Calculated maximum zone-centre phonon frequency without LO shift, formation energy and mean nearest-neighbour distance of crystals that contain carbon

The table below gives the maximum zone-centre phonon frequency without LO shift, formation energy and mean nearest-neighbour distance of 7 crystals that contain carbon, which I calculated with SevenNet-l3i5 in SevenNet.

\begin{tabular}{lrrr}
\hline
crystal & max. phonon at Γ, no LO shift (cm⁻¹) & formation energy (eV/atom) & mean nearest-neighbour distance (Å) \\
\hline
TiTaVC3 (P3m1) & 663 & -0.69 & 2.154 \\
Tl2CO (P3m1) & 451 & 0.54 & 2.258 \\
ZrTaSiC (R3m) & 553 & -0.71 & 2.360 \\
Ta4AlGeC2 (P-6m2) & 577 & -0.55 & 2.344 \\
ZrNbC (P3m1) & 522 & -0.58 & 2.238 \\
SnC (rock salt) & 327 & 1.23 & 2.394 \\
Mg2Se3C2O3 (C2) & 1653 & -0.94 & 1.613 \\
\hline
\end{tabular}

I find the largest value of mean nearest-neighbour distance for SnC, 2.394 Å, and the smallest for Mg2Se3C2O3, 1.613 Å. I see a general tendency for the maximum zone-centre phonon frequency without LO shift to decrease as the mean nearest-neighbour distance increases. The tendency does not hold for ZrTaSiC and Tl2CO. Although ZrTaSiC has the larger mean nearest-neighbour distance, 2.360 Å compared with 2.258 Å, its maximum zone-centre phonon frequency without LO shift of 553 cm⁻¹ is higher than the 451 cm⁻¹ of Tl2CO.